### Calculated values of mean nearest-neighbour distance and density: crystals of three elements

The following values of mean nearest-neighbour distance and density for 9 crystals of three elements are calculated, not measured. The calculations used PET-OMat-S as implemented in UPET. The mean atomic mass is not a calculated result but follows directly from the formula.

```
crystal   structure  mean nearest-neighbour distance (Å)  density (g/cm³)  mean atomic mass (u)
InBN2          R-3m                                 2.01            6.994                    38
YNbO4        P2_1/c                                 2.04            5.025                    41
TiNbC2        Fd-3m                                 2.20            6.322                    41
Nb2CN         Fd-3m                                 2.22            7.765                    53
Ca5ZnO6       P-6m2                                 2.24            3.122                    30
AlIn3N4       Pm-3m                                 2.30            7.332                    53
Zn3WS6        Fm-3m                                 2.55            4.427                    57
Co3Rh3W2       Amm2                                 2.58           13.508                   107
TiNbMo2        Cmmm                                 2.72            8.392                    83
```

As a rule, though not always, a larger mean nearest-neighbour distance comes with a higher mean atomic mass. Compare Ca5ZnO6 and YNbO4: the mean nearest-neighbour distance is larger for Ca5ZnO6 (2.24 Å as opposed to 2.04 Å), yet the mean atomic mass of Ca5ZnO6 is lower, at 30 u against 41 u. The mean nearest-neighbour distance is largest for TiNbMo2, at 2.72 Å, and smallest for InBN2, at 2.01 Å.